Calculated shear modulus and elastic constant C11 of crystals of four elements

For each of 19 crystals of four elements, the table gives shear modulus and elastic constant C11. Values are results of SevenNet-l3i5 calculations carried out with SevenNet.

<table>
<tr><th>crystal</th><th>shear modulus (GPa)</th><th>C11 (GPa)</th></tr>
<tr><td>Cs4NbPtF12 (P-3m1)</td><td>4</td><td>28</td></tr>
<tr><td>NaLiAl2S4 (P3m1)</td><td>14</td><td>66</td></tr>
<tr><td>MgZrZnRu (F-43m)</td><td>18</td><td>112</td></tr>
<tr><td>NiPtRu2Si8 (R3m)</td><td>19</td><td>167</td></tr>
<tr><td>MgZn4Te2Se3 (R3m)</td><td>19</td><td>77</td></tr>
<tr><td>Co2NiRuSi8 (P4/mmm)</td><td>26</td><td>196</td></tr>
<tr><td>YCd4PO4 (P4/mmm)</td><td>30</td><td>160</td></tr>
<tr><td>Cd2BiSbO6 (R3)</td><td>36</td><td>188</td></tr>
<tr><td>La2TiRuO6 (P4/mmm)</td><td>39</td><td>244</td></tr>
<tr><td>Ga3InCu4O8 (P-3m1)</td><td>49</td><td>192</td></tr>
<tr><td>Ti2Al5Co2Rh5 (P4mm)</td><td>51</td><td>236</td></tr>
<tr><td>Zn2AlInO5 (P6_3/mmc)</td><td>52</td><td>220</td></tr>
<tr><td>Ba3TaPb2O9 (P4/mmm)</td><td>59</td><td>208</td></tr>
<tr><td>Nb4TlO5F (P4/mmm)</td><td>60</td><td>352</td></tr>
<tr><td>Ca2ZrPbO6 (P4/mmm)</td><td>63</td><td>215</td></tr>
<tr><td>ScAlGa2N4 (P-42m)</td><td>70</td><td>214</td></tr>
<tr><td>ZrCo6Si3Ge3 (P-6m2)</td><td>80</td><td>277</td></tr>
<tr><td>Li2TaSbO6 (P4/m)</td><td>94</td><td>231</td></tr>
<tr><td>TiTaVC3 (P3m1)</td><td>162</td><td>501</td></tr>
</table>

- The elastic constant C11 and the shear modulus broadly rise together: a higher elastic constant C11 usually comes with a higher shear modulus.
- A counterexample is La2TiRuO6 against ScAlGa2N4: its elastic constant C11 is higher (244 GPa against 214 GPa), but its shear modulus of 39 GPa is lower than the 70 GPa of ScAlGa2N4.
- At the upper end of the elastic constant C11 range is TiTaVC3 with 501 GPa. At the lower end is Cs4NbPtF12 with 28 GPa.

Whether each of these crystals can be synthesised is not shown by calculations of this kind, and some are known only on paper.